UPET calculations with PET-OMAD-S provided the linear thermal expansion coefficient at 300 K and maximum zone-centre phonon frequency without LO shift of the 12 crystals that contain scandium in the table.

```
crystal            linear thermal expansion at 300 K (×10⁻⁶/K)  max. phonon at Γ, no LO shift (cm⁻¹)
Sc3InN (Pm-3m)                                            8.95                                480.47
ScP (rock salt)                                          11.37                                305.91
Sc2InN3 (P3m1)                                            3.56                                632.30
ScGaNi2 (Heusler)                                        14.63                                273.70
YScInN3 (P3m1)                                            9.57                                599.03
Sc3HfN4 (Pm-3m)                                           7.49                                544.15
ScPdSi (Pnma)                                            10.93                                359.12
Sc3GaO (Pm-3m)                                           12.53                                551.43
ScAg (CsCl type)                                         15.25                                171.13
ScInN2 (P3m1)                                             2.88                                573.70
Sc3TlB (Pm-3m)                                            8.93                                438.71
ScNbO4 (P2/c)                                             4.16                                794.30
```

Crystals with a larger linear thermal expansion coefficient at 300 K generally have a lower maximum zone-centre phonon frequency without LO shift. YScInN3 and Sc3HfN4 are one exception. YScInN3 has the larger linear thermal expansion coefficient at 300 K of the two, 9.57 ×10⁻⁶/K compared with 7.49 ×10⁻⁶/K, while its maximum zone-centre phonon frequency without LO shift, 599.03 cm⁻¹, is higher than that of Sc3HfN4, 544.15 cm⁻¹.